**Volume per atom and formation energy of crystals that contain lead**

Calculated volume per atom and formation energy for 11 crystals that contain lead follow. Method: PBE, program: CP2K. Atomic masses were taken from the formulas. They are not calculation output.

| crystal | volume per atom (Å³) | mean atomic mass (u) | formation energy (eV/atom) |
|---|---|---|---|
| CdW6PbSe6 (P-6) | 23.133 | 135.46 | −0.1652 |
| BaSr3Pb4 (Cm) | 39.351 | 153.62 | −0.5619 |
| Cs2RbPb3I9 (P-3m1) | 52.926 | 141.00 | −1.1632 |
| ZrTi2Pb3O9 (P4mm) | 14.408 | 63.50 | −2.3641 |
| PtPbBr6 (R-3m) | 42.919 | 110.21 | −0.6536 |
| LuPb2AsSe6 (P4/mmm) | 29.557 | 113.81 | −0.3213 |
| ScPbO3 (cubic perovskite) | 14.283 | 60.03 | −1.9826 |
| BaZr2PbO6 (Pmm2) | 15.246 | 62.30 | −2.8842 |
| ZrTiPb2O6 (Fm-3m) | 13.602 | 64.95 | −2.3639 |
| BaHf2PbO6 (I-42m) | 14.473 | 79.75 | −3.0143 |
| SrHfTiPbO6 (I-4) | 13.219 | 61.72 | −2.8721 |

Volume per atom ranges from 13.219 Å³ for SrHfTiPbO6 to 52.926 Å³ for Cs2RbPb3I9. Crystals with a higher mean atomic mass mostly have a larger volume per atom as well. CdW6PbSe6 and PtPbBr6 break the pattern. Mean atomic mass: 135.46 u for CdW6PbSe6, 110.21 u for PtPbBr6. Volume per atom: 23.133 Å³ for CdW6PbSe6, 42.919 Å³ for PtPbBr6, so the volume per atom of CdW6PbSe6 is smaller. Averaged over the 6 crystals that contain oxygen, volume per atom is 14.205 Å³. Over the remaining crystals it is 37.577 Å³.

Some of these crystals exist only on paper. The calculations do not show which of them can be made.